## On the band gap, ionisation energy and electron affinity of sheets that contain tellurium

Using GPAW with PBE0@PBE, the band gap, ionisation energy and electron affinity were computed for 12 sheets that contain tellurium. The table below summarises the results. Prior to these calculations, PBE had been used to relax the crystal structures.

\begin{tabular}{lrrr}
\hline
crystal & band gap (eV) & ionisation energy (eV) & electron affinity (eV) \\
\hline
GeTe & 1.87 & 4.8 & 2.9 \\
Mo3Te2Se4 & 2.44 & 5.6 & 3.1 \\
MoTe2 & 2.18 & 5.3 & 3.2 \\
GaTe & 2.69 & 6.0 & 3.3 \\
BiSb3Te6 & 1.69 & 5.7 & 4.0 \\
Bi3SbTe6 & 1.84 & 5.9 & 4.1 \\
BiSbTe2Se & 1.69 & 5.8 & 4.1 \\
Ga3SbTe6 & 1.27 & 5.4 & 4.2 \\
BiSb3Te2Se4 & 1.89 & 6.3 & 4.4 \\
Bi4Te3Se3 & 1.94 & 6.3 & 4.4 \\
Bi2TeSe2 & 2.22 & 6.7 & 4.4 \\
TlTeCl & 2.34 & 7.4 & 5.1 \\
\hline
\end{tabular}

The table showed a tendency for the electron affinity to be larger in crystals where the ionisation energy was higher. One exception was GaTe, whose ionisation energy of 6.0 eV was higher than the 5.4 eV of Ga3SbTe6, while its electron affinity, 3.3 eV, was smaller than that of Ga3SbTe6, 4.2 eV.